Calculated values of mean nearest-neighbour distance and formation energy are reported here for 17 crystals of four elements. They were obtained with Quantum ESPRESSO 7.5 at the PBEsol level. Unlike the other columns, the mean atomic mass is obtained from the formula alone and not from the calculations.

```
crystal      structure  mean nearest-neighbour distance (Å)  mean atomic mass (u)  formation energy (eV/atom)
AlIn2Sb2As       I-4m2                                 2.66                  95.8                       -0.12
NbCrAlC          P-6m2                                 2.21                  46.0                       -0.35
HfCoCu2Se4       I-42m                                 2.38                  85.0                       -0.37
TaWSi3Ge            Cm                                 2.63                  86.9                       -0.39
TaNbTeSe7           P1                                 2.61                  95.4                       -0.53
CaGeBN          P4/nmm                                 1.85                  34.4                       -0.56
Ti2Cr6CN3           C2                                 1.91                  38.5                       -0.60
Ca3Ag3As2P       P-62c                                 2.75                  69.4                       -0.81
Ca12AsP3N4          Pm                                 2.49                  35.2                       -1.15
MgZn2CdO4          R3m                                 1.99                  41.4                       -1.62
InCuSiO4    I2_12_12_1                                 1.77                  38.6                       -1.73
RhWMo2O8          Cmm2                                 1.94                  50.6                       -1.75
Ba2Hf2S5O       I4/mmm                                 2.53                  80.8                       -2.14
Ba2WMoO8           I-4                                 1.94                  56.9                       -2.64
Ca2TiTaO6       P4/mmm                                 2.09                  40.5                       -3.08
BaSrZr2O6         Amm2                                 2.20                  50.3                       -3.37
BaCaHf2O6       P4/mmm                                 2.21                  63.0                       -3.40
```

Across the table, the mean nearest-neighbour distance is largest for Ca3Ag3As2P (2.75 Å) and smallest for InCuSiO4 (1.77 Å). Crystals with a larger mean nearest-neighbour distance generally also have a higher mean atomic mass, although the trend is not without exceptions. The trend does not hold for Ca12AsP3N4 and Ba2WMoO8. The mean nearest-neighbour distance is larger for Ca12AsP3N4 (2.49 Å) than for Ba2WMoO8 (1.94 Å), but the mean atomic mass of Ca12AsP3N4, 35.2 u, is lower than the 56.9 u of Ba2WMoO8.